### Calculated change in volume per atom, maximum atomic spin moment and distance to the site's neighbours of arsenic-doped crystals

Using PBEsol in the unnamed code, we obtained the change in volume per atom, maximum atomic spin moment and distance to the site's neighbours of 12 arsenic-doped crystals. The table shows them.

| crystal | crystal structure | defect | change in volume (%) | max. spin moment of an atom (μB) | mean distance to neighbours (Å) |
|---|---|---|---|---|---|
| MnCuSb | half-Heusler | As-doped, cell of 24 atoms | -1.511 | 3.828 | 2.49 |
| Mg2SeS | P-4m2 | As-doped, cell of 32 atoms | 0.340 | 0.310 | 2.59 |
| PtSn3SeS7 | R3m | As-doped, cell of 48 atoms | 0.346 | 0.257 | 2.68 |
| ZnAg2SnS4 | Pmn2_1 | As-doped, cell of 32 atoms | 0.809 | 0.154 | 2.51 |
| RbLaS2 | R-3m | As-doped, cell of 28 atoms | 1.068 | 0.442 | 3.01 |
| CaFeP2O7 | P-1 | As-doped, cell of 44 atoms | 1.185 | 3.376 | 1.70 |
| ZnGa2S4 | P-42m | As-doped, cell of 28 atoms | 1.321 | 0.349 | 2.41 |
| ZnAl2O4 | spinel | As-doped, cell of 28 atoms | 3.487 | 0.267 | 2.12 |
| BaTiO3 | Amm2 | As-doped, cell of 40 atoms | 5.147 | 0.363 | 2.36 |
| Ba2ZrO4 | I4/mmm | As-doped, cell of 35 atoms | 5.747 | 0.414 | 2.57 |
| CN | Pnnm | As-doped, cell of 32 atoms | 8.239 | 0.154 | 1.82 |
| Li2O | Pnma | As-doped, cell of 48 atoms | 9.086 | 0.319 | 2.38 |

No clear trend connects the change in volume per atom with the maximum atomic spin moment in this set.